Here are 11 crystals that contain zirconium. For each one the table gives the shear modulus and minimum optical phonon frequency. These are calculated values, from PBEsol runs in the unnamed plane-wave code.

| crystal | structure | shear modulus (GPa) | min. optical phonon at Γ (cm⁻¹) |
|---|---|---|---|
| ZrTi5N6 | C2/m | 187.6 | 165.88 |
| Zr3Ti4N7 | C2/m | 170.1 | 138.55 |
| NaZr2BiO6 | R3 | 61.7 | 113.75 |
| ZrTaCo4Si4 | Cmmm | 119.3 | 103.06 |
| Zr2Hf2C | P4/mmm | 63.9 | 96.52 |
| Ba2ZrGeO6 | Amm2 | 80.0 | 92.82 |
| Zr2TaWN2 | P4mm | 67.2 | 65.97 |
| Zr2RuN | P6_3/mmc | 85.1 | 50.17 |
| ZrHf2Pb3O9 | Cm | 60.4 | 33.39 |
| ZrNbMo2N4 | P2/m | 217.2 | -50.57 |
| ZrCr2N3 | I4/mmm | 155.0 | -234.85 |

ZrTi5N6 has the highest minimum optical phonon frequency in the table, at 165.88 cm⁻¹. ZrCr2N3 has the lowest minimum optical phonon frequency, at -234.85 cm⁻¹. Sorting by shear modulus does not sort by minimum optical phonon frequency. In this set they seem unrelated.

Read the minus signs with care. A negative entry here is an imaginary frequency, and it tells us that the structure is unstable as it stands.